## Table of surface energy and mean nearest-neighbour distance for films with (11-20) faces

I calculated the surface energy and mean nearest-neighbour distance of 10 films with (11-20) faces with PET-OMat-S, using UPET, and the values are collected in the table below.

<table>
<tr><th>crystal</th><th>crystal structure</th><th>film</th><th>surface energy (J/m²)</th><th>mean nearest-neighbour distance (Å)</th></tr>
<tr><td>Cu2Au(11-20)</td><td>CdI2 type</td><td>4.2 Å</td><td>1.255</td><td>2.511</td></tr>
<tr><td>Al3Ga2As5(11-20)</td><td>R3m</td><td>4.0 Å</td><td>0.527</td><td>2.422</td></tr>
<tr><td>FeMo2(11-20)</td><td>CdI2 type</td><td>6.5 Å</td><td>2.574</td><td>2.600</td></tr>
<tr><td>Al6Ni(11-20)</td><td>R-3m</td><td>4.2 Å</td><td>1.117</td><td>2.658</td></tr>
<tr><td>BeSiP2(11-20)</td><td>R3m</td><td>7.2 Å</td><td>0.928</td><td>2.156</td></tr>
<tr><td>CoNiSi2Ge2(11-20)</td><td>R3m</td><td>3.9 Å</td><td>1.137</td><td>2.326</td></tr>
<tr><td>Si3Sn2Pb3(11-20)</td><td>P3m1</td><td>6.6 Å</td><td>0.134</td><td>2.688</td></tr>
<tr><td>CaMgSi2Ge2(11-20)</td><td>R3m</td><td>3.8 Å</td><td>0.667</td><td>2.536</td></tr>
<tr><td>GaBAs2(11-20)</td><td>R3m</td><td>3.7 Å</td><td>0.364</td><td>2.110</td></tr>
<tr><td>B3BiSbAs(11-20)</td><td>P3m1</td><td>5.5 Å</td><td>0.891</td><td>2.108</td></tr>
</table>

Of all the crystals here, Si3Sn2Pb3(11-20) has the largest mean nearest-neighbour distance, 2.688 Å, and B3BiSbAs(11-20) the smallest mean nearest-neighbour distance, 2.108 Å. Mean nearest-neighbour distance and surface energy don't seem to be connected here in any obvious way.